## Calculated substitution energy and gap between filled and empty levels of arsenic-doped crystals that contain nitrogen

Below are the substitution energy and gap between filled and empty levels of 6 arsenic-doped crystals that contain nitrogen. These were computed, not measured. We used PBE as run in Quantum ESPRESSO.

| crystal | crystal structure | defect | substitution energy (eV) | gap between filled and empty levels (eV) |
|---|---|---|---|---|
| Al5GaN6 | P31m | As-doped, cell of 36 atoms | 4.62 | 2.30 |
| GaAlN2 | Cm | As-doped, cell of 36 atoms | 4.00 | 1.78 |
| GaN | zinc blende | As-doped, cell of 54 atoms | 3.07 | 0.91 |
| Ga3AlN4 | P3m1 | As-doped, cell of 32 atoms | 3.45 | 0.68 |
| InAlN2 | Cm | As-doped, cell of 32 atoms | 2.64 | 0.00 |
| InN | zinc blende | As-doped, cell of 32 atoms | 0.69 | 0.00 |

Substitution energy and gap between filled and empty levels tended to rise together. A higher substitution energy usually came with a larger gap between filled and empty levels. Compare As-doped Ga3AlN4 with As-doped GaN. The substitution energy of As-doped Ga3AlN4 was 3.45 eV, that of As-doped GaN was 3.07 eV. The gap between filled and empty levels came to 0.68 eV and 0.91 eV. So the gap between filled and empty levels of As-doped Ga3AlN4 was smaller, against the tendency. The defects carried no charge. Their energies assumed atoms were exchanged with the pure elements.